Computed minimum direct gap and effective hole mass of crystals that contain aluminium

Below you find the minimum direct gap and effective hole mass for 6 crystals that contain aluminium. The numbers are calculated values. We used TASK in VASP. The geometry of each crystal was relaxed earlier, using r2SCAN. No calculation is behind the mean atomic mass. You can read it off the formula.

```
crystal	structure	minimum direct gap (eV)	mean atomic mass (u)	hole mass (mₑ)
TiMnAlPt	F-43m	0.732	81.22	0.460
Al4PN3	Pm	1.855	22.62	0.399
Al4AsP3	R3m	3.216	34.47	0.396
Al3BAsP3	Pmm2	1.474	32.45	0.347
Al5As2PN2	R3m	0.386	34.37	0.343
Al3As2P	I-4m2	2.825	43.63	0.333
```

Sort the crystals by the effective hole mass, and the minimum direct gap shows no clear pattern. The largest effective hole mass belongs to TiMnAlPt (0.460 mₑ). The smallest effective hole mass belongs to Al3As2P (0.333 mₑ).